Here we turn to 14 sheets that contain bismuth, whose layer spacing, ionisation energy and minimum direct gap were calculated with PBE+D3(BJ). All calculations were made in VASP, and the table below sets out the results.

```
crystal	form	layer spacing (Å)	ionisation energy (eV)	minimum direct gap (eV)
BiBr3	2 layers	6.4497	7.097	2.8
SrBi2O4	2 layers	9.5974	4.596	2.6
NaBiCl4	2 layers	5.8101	7.539	2.9
Bi2Se2S	3 layers	9.4091	5.513	0.4
BiI3	3 layers	6.9015	6.358	2.4
BiSbBr6	3 layers	6.3934	6.673	2.4
BiClO	2 layers	7.4381	7.461	3.2
Bi2Sb4Te6Se3	2 layers	9.9070	4.860	0.5
Bi5SbTe9	2 layers	10.1456	4.904	0.5
BiSb5Te9	2 layers	10.0696	4.694	0.4
BiSb7Te12	2 layers	10.0438	4.680	0.4
BiSbI6	3 layers	6.8708	6.114	2.2
Bi2Sb4Te9	2 layers	10.0926	4.764	0.5
Bi2Se3	turned 180°, Se over Bi	9.6658	5.606	0.6
```

The ionisation energy spans a range from 4.596 eV for SrBi2O4 up to 7.539 eV for NaBiCl4. As a broad tendency, the crystals with the higher ionisation energy are those with the smaller layer spacing, but the tendency admits exceptions. The tendency does not hold for Bi5SbTe9 and SrBi2O4. Here the crystal with the higher ionisation energy, Bi5SbTe9 (4.904 eV against 4.596 eV), has the larger layer spacing: 10.1456 Å against 9.5974 Å. Averaged over the 5 crystals that contain tellurium, the ionisation energy comes to 4.780 eV, compared with 6.329 eV for the rest.